# Crystals of space group R3m: calculated formation energy, bulk modulus, shear modulus and elastic constant C33

The table below lists the formation energy, bulk modulus, shear modulus and elastic constant C33 of 12 crystals of space group R3m, calculated at the SevenNet-l3i5 level with SevenNet 0.13.0.

```
crystal,formation energy (eV/atom),bulk modulus (GPa),shear modulus (GPa),C33 (GPa)
Bi3Sb5,-0.01,39,13,43.5
KGdSeO,-2.14,44,23,69.7
Cd5Se4S,-0.63,46,14,73.8
Ge4Sn5C,0.29,60,18,102.1
BeGeAs2,-0.15,73,29,144.7
CoCuSi2As2,-0.16,133,24,146.1
In2CO,-0.18,99,43,147.4
ZnCdO2,-1.17,111,25,200.1
SrTiO3,-3.15,120,41,208.9
CoNiPt2Si8,-0.45,156,20,209.6
TaNbCo9Mo,-0.17,229,63,350.4
TaNb2Co7Mo3,-0.19,238,74,384.8
```

The highest shear modulus in the table is found for TaNb2Co7Mo3, at 74 GPa, and the lowest for Bi3Sb5, at 13 GPa. A higher shear modulus is mostly found in crystals whose elastic constant C33 is also higher. Not all pairs follow the trend. For CoNiPt2Si8, the elastic constant C33 is higher than for BeGeAs2 (209.6 GPa against 144.7 GPa), while the shear modulus of CoNiPt2Si8 (20 GPa) is lower than that of BeGeAs2 (29 GPa). An additional exception appears for Ge4Sn5C and KGdSeO, where the higher elastic constant C33 belongs to Ge4Sn5C (102.1 GPa, as opposed to 69.7 GPa) even though the shear modulus of Ge4Sn5C is lower (18 GPa compared with 23 GPa). The 4 crystals that contain cobalt have a mean shear modulus of 45 GPa, while the remaining ones average 26 GPa.

Some of these crystals exist only on paper, and calculations of this kind cannot show whether all of them can be made.